# Table of net spin moment per atom, degree of spin polarisation near the Fermi level and Fermi velocity for crystals that contain antimony

Below are the net spin moment per atom, degree of spin polarisation near the Fermi level and Fermi velocity of 6 crystals that contain antimony. All values were calculated with PBEsol, using VASP 6.6.1. The crystal structures had been relaxed with PBE beforehand.

```
crystal           net moment per atom (μB)  degree of spin polarisation (%)  mean Fermi velocity (×10⁵ m/s)
Ni3Sb (R-3m)                         0.196                            57.99                           1.768
FeSb (NiAs type)                     0.665                            46.74                           2.815
Mn2CdSb (P-6m2)                      1.816                            41.52                           3.145
Mn2PbSb (P-6m2)                      1.614                            11.62                           4.827
Mn2SbAs (P-6m2)                      1.483                             2.49                           3.733
Mn2BiSb (P-6m2)                      1.693                             1.31                           5.045
```

The highest Fermi velocity belongs to Mn2BiSb (5.045 ×10⁵ m/s), the lowest Fermi velocity to Ni3Sb (1.768 ×10⁵ m/s). A higher degree of spin polarisation near the Fermi level generally goes with a lower Fermi velocity. Mn2PbSb and Mn2SbAs run against this tendency. Mn2PbSb has the higher degree of spin polarisation near the Fermi level, 11.62 % against 2.49 %, but its Fermi velocity, 4.827 ×10⁵ m/s, is higher than the 3.733 ×10⁵ m/s of Mn2SbAs.